Calculations with r2SCAN in the unnamed code were carried out for 13 indium-doped crystals, and the resulting distance to the site's neighbours and substitution energy are tabulated below.

```
crystal,crystal structure,defect,mean distance to neighbours (Å),substitution energy (eV)
Ag,fcc,"In-doped, cell of 27 atoms",2.930,-0.2
Ge2Sn3,Cm,"In-doped, cell of 30 atoms",3.144,-0.1
Ge3SnTe3Se,Pm,"In-doped, cell of 32 atoms",3.119,-0.1
BaSn3S4,Pm,"In-doped, cell of 32 atoms",2.614,0.3
Al,I4/mmm,"In-doped, cell of 36 atoms",2.908,0.8
FeCo,CsCl type,"In-doped, cell of 32 atoms",2.586,1.1
Zn2SiO4,I-42d,"In-doped, cell of 42 atoms",2.131,1.8
Ta5Si3,I4/mcm,"In-doped, cell of 32 atoms",2.855,1.9
CoSi2,fluorite,"In-doped, cell of 48 atoms",2.625,3.8
NbN,NiAs type,"In-doped, cell of 36 atoms",2.314,4.8
ZrN,rock salt,"In-doped, cell of 32 atoms",2.294,5.0
NiSi2,fluorite,"In-doped, cell of 48 atoms",2.628,5.3
MgSiO3,R-3,"In-doped, cell of 40 atoms",2.090,6.9
```

In-doped MgSiO3 has the highest substitution energy of the table, 6.9 eV, and In-doped Ag the lowest, -0.2 eV. The substitution energy mostly decreases as the distance to the site's neighbours increases. This does not hold for In-doped NiSi2 and In-doped Zn2SiO4. The distance to the site's neighbours of In-doped NiSi2 is larger, 2.628 Å against 2.131 Å, while its substitution energy is higher, 5.3 eV against 1.8 eV. Crystals that contain tin, 3 in number, have a mean substitution energy of 0.0 eV. For the others the mean is 3.1 eV. The defects are neutral, and their energies refer to atoms exchanged with the pure elements.